## Exercise on crystals that contain silicon: band gaps

Using GPAW 26.7.0 at the TASK level, we computed the band gaps of 12 crystals that contain silicon. The table collects these results. Each crystal structure was first relaxed with r2SCAN, and the calculations started from these geometries. The mean atomic mass is included for comparison. It is taken from the formula and does not depend on the calculations.

| crystal | band gap (eV) | mean atomic mass (u) |
|---|---|---|
| SiSn2 (P3m1) | 0.2 | 88.50 |
| Si7Sn5 (P3m1) | 0.0 | 65.85 |
| BaSi2 (P4_332) | 0.5 | 64.50 |
| Zr2HfSiO8 (Immm) | 4.0 | 43.08 |
| Si7Sn (I-42m) | 0.8 | 39.41 |
| SiGeSn2O8 (I-4m2) | 3.4 | 38.84 |
| SiGe2SnO8 (P-1) | 3.5 | 35.00 |
| Zr2SiGeO8 (I-4m2) | 6.0 | 34.26 |
| ZrSiO4 (P2_1/c) | 3.8 | 30.55 |
| Si3SnO8 (Cmmm) | 5.5 | 27.58 |
| SiGeO4 (P2_1/c) | 4.8 | 27.45 |
| MgSiO3 (Cm) | 3.4 | 20.08 |

- Of the crystals in the table, Zr2SiGeO8 has the largest band gap, 6.0 eV, and Si7Sn5 has the smallest, 0.0 eV.
- Crystals with a higher mean atomic mass mostly have a smaller band gap, although this is a tendency rather than a strict rule.
- Compare Zr2SiGeO8 with MgSiO3. Although Zr2SiGeO8 has the higher mean atomic mass of the two (34.26 u against 20.08 u), its band gap of 6.0 eV is larger than the 3.4 eV of MgSiO3.
- Zr2HfSiO8 and SiGeSn2O8 likewise do not follow the pattern, because Zr2HfSiO8 combines the higher mean atomic mass (43.08 u versus 38.84 u) with a band gap that is larger (4.0 eV versus 3.4 eV).

Calculations of this kind do not tell us whether all of these crystals can be made, and some of them exist only on paper.